Table of elastic constant C33 and electronic permittivity for crystals that contain oxygen

For 11 crystals that contain oxygen, we calculated the elastic constant C33 and electronic permittivity with PBE, using the unnamed plane-wave code. The results are collected in the table below.

| crystal | structure | C33 (GPa) | electronic relative permittivity |
|---|---|---|---|
| SiO2 | rutile | 690.7 | 3.5 |
| SiO2 | P4_2/mnm | 689.5 | 3.5 |
| TiO2 | rutile | 473.5 | 7.8 |
| GaCuO2 | P6_3/mmc | 446.2 | 5.9 |
| HfO2 | P4_2/nmc | 264.9 | 5.1 |
| ZrO2 | P4_2/nmc | 248.0 | 5.5 |
| Ba2ScTaO6 | P4/mmm | 234.7 | 5.0 |
| Sc3GaO6 | R-3 | 195.2 | 4.5 |
| MgZnO2 | P3m1 | 169.3 | 3.8 |
| MgZnO2 | P-4m2 | 141.4 | 3.8 |
| TiO2 | P4_2/nmc | 110.1 | 7.7 |

- The electronic permittivity drops steadily along TiO2 (P4_2/nmc) 7.7, ZrO2 5.5, HfO2 5.1, as one element is replaced by the next one down its group.
- The electronic permittivity and the elastic constant C33 vary largely independently of each other across the table.
- For TiO2 (rutile) and TiO2 (P4_2/nmc) the electronic permittivity is nearly the same, 7.8 and 7.7, whereas the elastic constant C33 differs clearly: 473.5 GPa for TiO2 (rutile) and 110.1 GPa for TiO2 (P4_2/nmc).